Calculated mean nearest-neighbour distance and surface energy of films with (110) faces that contain copper

We list below the mean nearest-neighbour distance and surface energy of 10 films with (110) faces that contain copper. None of these numbers is measured: all come from PET-OMAD-S calculations run in UPET.

| crystal | crystal structure | film | mean nearest-neighbour distance (Å) | surface energy (J/m²) |
|---|---|---|---|---|
| Ta2AlCu(110) | Pmmm | 4.6 Å | 2.66 | 2.0 |
| Ti2CuAg(110) | P4mm | 8.9 Å | 2.60 | 1.8 |
| AlCuTe2(110) | I-42d | 4.3 Å | 2.55 | 0.3 |
| CuI(110) | zinc blende | 10.5 Å | 2.53 | 0.2 |
| ZnCu(110) | CsCl type | 6.3 Å | 2.50 | 1.3 |
| Al2CuRu(110) | Cmme | 6.5 Å | 2.49 | 1.8 |
| CuW(110) | P4/mmm | 3.7 Å | 2.47 | 2.4 |
| Cu(110) | fcc | 7.5 Å | 2.45 | 2.0 |
| LiCuO(110) | I4/mmm | 18.1 Å | 1.87 | 0.4 |
| CuPN2(110) | I-42d | 7.7 Å | 1.71 | 1.6 |

In this table, the mean nearest-neighbour distance and the surface energy show no clear relation to each other. Of all the crystals in the table, Ta2AlCu(110) has the largest mean nearest-neighbour distance, 2.66 Å, and CuPN2(110) the smallest, 1.71 Å.